### Comparing change in volume per atom and maximum gap near the Fermi level among point defects in crystals that contain oxygen

For 10 point defects in crystals that contain oxygen, we collect here the change in volume per atom and maximum gap near the Fermi level as calculated with PBE using the unnamed code.

```
crystal,crystal structure,defect,change in volume (%),max. gap near the Fermi level (eV)
LiAuO,I4/mmm,12.5% Pb,7.431,0.9
Mg4ZnO5,R-3m,"In-doped, cell of 40 atoms",3.068,2.7
AlGaO3,R-3,25% Zn,2.634,3.1
TiO2,Pnnm,"12.5% H, −1.5% biaxial strain in the (100) plane",1.713,2.0
Sr2NiTeO6,I4/m,"La-doped, cell of 50 atoms",0.662,0.3
SrHfO3,I4/mcm,"Bi-doped, cell of 40 atoms",0.145,2.9
Mg4CdO5,I4/m,"B-doped, cell of 40 atoms",-0.038,1.8
MgBe3O4,I-42m,"Cu-doped, cell of 64 atoms",-0.078,4.1
Y2Si2O7,C2/m,"In-doped, cell of 44 atoms",-0.927,4.1
Li2Mn3CdO8,R-3m,"Be-doped, cell of 28 atoms",-2.503,0.8
```

The largest change in volume per atom in the table belongs to LiAuO with 12.5% Pb (7.431 %), and the smallest to Be-doped Li2Mn3CdO8 (-2.503 %). We find no consistent pattern linking the change in volume per atom to the maximum gap near the Fermi level in this table.